**A survey of bulk modulus and lattice parameter a in crystals with the half-Heusler structure that contain antimony**

Listed below are 8 crystals with the half-Heusler structure that contain antimony together with their bulk modulus and lattice parameter a, as calculated with LDA in GPAW 26.7.0.

| crystal | bulk modulus (GPa) | a (Å) |
|---|---|---|
| YPtSb | 117.3 | 6.471 |
| LuPdSb | 113.6 | 6.367 |
| ScPtSb | 133.2 | 6.253 |
| ScPdSb | 120.4 | 6.229 |
| TiIrSb | 182.5 | 6.055 |
| TiRhSb | 166.6 | 6.022 |
| ScNiSb | 125.2 | 5.961 |
| TaFeSb | 204.3 | 5.833 |

In this set, no crystal exceeds TaFeSb in bulk modulus (204.3 GPa), and none falls below LuPdSb (113.6 GPa). As a rule, crystals with a larger lattice parameter a tend to have a lower bulk modulus, though the tendency is not strict.

The tendency breaks down for TiIrSb and ScNiSb: TiIrSb has the larger lattice parameter a of the two (6.055 Å against 5.961 Å), yet its bulk modulus (182.5 GPa) is higher than that of ScNiSb (125.2 GPa). For the 3 crystals that contain scandium, the bulk modulus averages 126.3 GPa. The other crystals in the table average 156.9 GPa. No simple group trend appears in ScNiSb 125.2 GPa, ScPdSb 120.4 GPa, ScPtSb 133.2 GPa: as one element moves down its group, the bulk modulus does not change monotonically.